**Calculated band gap and mean nearest-neighbour distance across crystals of space group I-4m2**

The table below collects the calculated band gap and mean nearest-neighbour distance of 7 crystals of space group I-4m2, obtained with optB88-vdW in SIESTA 5.4.2.

```
crystal     band gap (eV)  mean nearest-neighbour distance (Å)
Zn5TeSe2S2            1.0                               2.4656
AlGa2N3               2.3                               1.9422
LaTaO4                2.2                               2.0507
Zn2HgSe2S             0.5                               2.4484
Sc2SnTe4              0.3                               2.9196
HfTiO4                2.2                               1.9949
Zn5SeS4               1.8                               2.3839
```

- With 2.3 eV, AlGa2N3 has the largest band gap in the table, and Sc2SnTe4 has the smallest, at 0.3 eV.
- Broadly, the mean nearest-neighbour distance and the band gap move in opposite directions, with some exceptions.
- One exception is Zn5TeSe2S2: its mean nearest-neighbour distance is larger than that of Zn2HgSe2S (2.4656 Å against 2.4484 Å), yet its band gap, 1.0 eV, is larger than that of Zn2HgSe2S, 0.5 eV.